Table of distance to the site's neighbours, substitution energy, change in volume per atom and maximum gap near the Fermi level: chlorine-doped crystals

The table below lists the distance to the site's neighbours, substitution energy, change in volume per atom and maximum gap near the Fermi level of 16 chlorine-doped crystals, all calculated with PBEsol in the unnamed code.

| crystal | crystal structure | defect | mean distance to neighbours (Å) | substitution energy (eV) | change in volume (%) | max. gap near the Fermi level (eV) |
|---|---|---|---|---|---|---|
| PtS | P4_2/mmc | Cl-doped, −0.75% biaxial strain in the (001) plane, cell of 32 atoms | 2.386 | 1.673 | 0.67 | 0.34 |
| TaNbO5 | Pm | Cl-doped, cell of 28 atoms | 2.422 | 3.203 | 0.81 | 1.95 |
| Zn2GaAgSe4 | I-42m | Cl-doped, cell of 32 atoms | 2.623 | 0.787 | 1.14 | 0.55 |
| GaP | zinc blende | Cl-doped, cell of 32 atoms | 2.637 | 1.933 | 1.61 | 1.09 |
| ZnCu2GeS4 | Pmn2_1 | Cl-doped, cell of 32 atoms | 2.492 | 0.660 | 1.62 | 0.36 |
| NbAlO4 | Pbcn | Cl-doped, cell of 48 atoms | 2.357 | 4.122 | 2.08 | 2.74 |
| Zn2CdS3 | I-4m2 | Cl-doped, cell of 30 atoms | 2.618 | 1.185 | 2.13 | 1.45 |
| La2O3 | C2/m | Cl-doped, −4.5% biaxial strain in the (11-20) plane, cell of 25 atoms | 2.937 | 3.672 | 2.68 | 3.11 |
| CaF2 | fluorite | Cl-doped, cell of 48 atoms | 2.594 | 3.313 | 2.87 | 6.38 |
| WPbO4 | I4_1/a | Cl-doped, cell of 24 atoms | 2.367 | 3.038 | 4.73 | 2.43 |
| Ca2GeO4 | P2_1/c | Cl-doped, cell of 28 atoms | 2.630 | 3.559 | 5.33 | 1.87 |
| CuPN2 | I-42d | Cl-doped, cell of 32 atoms | 2.164 | 4.588 | 5.39 | 0.68 |
| Ca3SiO5 | R3m | Cl-doped, cell of 27 atoms | 2.576 | 4.769 | 5.60 | 2.22 |
| MgZnO2 | R-3m | Cl-doped, cell of 28 atoms | 2.420 | 4.840 | 7.37 | 2.30 |
| GeSnO4 | P2/c | Cl-doped, cell of 24 atoms | 2.372 | 4.247 | 7.43 | 0.75 |
| SiGeO4 | Cmmm | Cl-doped, cell of 24 atoms | 2.194 | 7.081 | 8.93 | 2.04 |

On the whole, crystals with a higher substitution energy also have a larger change in volume per atom. The tendency is not without exceptions. It does not hold for Cl-doped TaNbO5 against Cl-doped Zn2CdS3: substitution energy 3.203 eV against 1.185 eV, but change in volume per atom 0.81 % against 2.13 %, so the change in volume per atom of Cl-doped TaNbO5 is smaller. Cl-doped NbAlO4 and Cl-doped WPbO4 also break the pattern. Although Cl-doped NbAlO4 has a higher substitution energy than Cl-doped WPbO4 (4.122 eV and 3.038 eV respectively), its change in volume per atom is smaller: 2.08 %, compared with 4.73 %. Of the crystals listed, 3 contain sulfur. Their mean change in volume per atom is 1.47 %, whilst the others come to 4.31 %. Of the crystals listed, Cl-doped SiGeO4 has the largest change in volume per atom, at 8.93 %, whilst Cl-doped PtS has the smallest, at 0.67 %.

The energies listed are for neutral defects, referenced to the pure elements for the atoms added or removed.